This table holds calculated values for 12 crystals that contain strontium. It gives their shear modulus, maximum zone-centre phonon frequency without LO shift and minimum optical phonon frequency. PET-OMAD-S in UPET was used.

| crystal | structure | shear modulus (GPa) | max. phonon at Γ, no LO shift (cm⁻¹) | min. optical phonon at Γ (cm⁻¹) |
|---|---|---|---|---|
| Sr2Ge | Pnma | 21 | 158.8 | 58.1 |
| SrHfPt2 | Amm2 | 30 | 177.4 | 62.8 |
| BaSrPd4Sb4 | C2/m | 22 | 189.8 | 38.1 |
| SrMgSe2 | P4/mmm | 31 | 208.3 | −51.3 |
| SrPb3Se2S2 | R-3m | 26 | 211.8 | 35.9 |
| BaSrPd4P4 | C2/m | 48 | 340.1 | 68.8 |
| Sr2Mg5Pt5 | Amm2 | 34 | 382.2 | 33.1 |
| Sr2AgCBr | P4/mmm | 24 | 655.9 | 31.9 |
| Sr2ScNbO6 | P4/mmm | 85 | 772.7 | −101.3 |
| SrWO4 | I4_1/a | 30 | 905.5 | 64.9 |
| SrB2C2 | I4/mcm | 94 | 1271.8 | 146.0 |
| SrHfB4C4 | P4/m | 126 | 1354.4 | 109.0 |

Crystals with a higher shear modulus mostly have a higher maximum zone-centre phonon frequency without LO shift. The tendency does not hold for SrMgSe2 and Sr2AgCBr. The shear modulus of SrMgSe2 is higher (31 GPa, against 24 GPa for Sr2AgCBr). Its maximum zone-centre phonon frequency without LO shift is lower (208.3 cm⁻¹, against 655.9 cm⁻¹). The shear modulus ranges from 21 GPa for Sr2Ge to 126 GPa for SrHfB4C4. If a phonon frequency in the table is negative, read it as imaginary. This means the structure is not stable in this form. Some of these crystals exist only on paper. Calculations of this kind do not show which ones can be made.